### The density and minimum direct gap of crystals of four elements

The table lists the density and minimum direct gap of 8 crystals of four elements, all calculated with PW91 in VASP.

```
crystal	structure	density (g/cm³)	minimum direct gap (eV)
LaLu2YO6	P4/mmm	7.5	2.070
ZrPbSeO2	P4/mmm	7.0	1.154
KScHf2O6	Amm2	6.4	3.603
Cd2SnPb2S5	R3m	6.4	0.705
TiCd2SiO6	Fm-3m	6.3	0.510
SrY2TiO6	R32	4.5	2.346
K2YAuCl6	Fm-3m	3.1	2.528
SrAl2B2Se7	R32	3.1	1.884
```

Knowing the minimum direct gap of a crystal here tells little about its density. Of all entries, KScHf2O6 shows the largest minimum direct gap (3.603 eV), while TiCd2SiO6 shows the smallest (0.510 eV).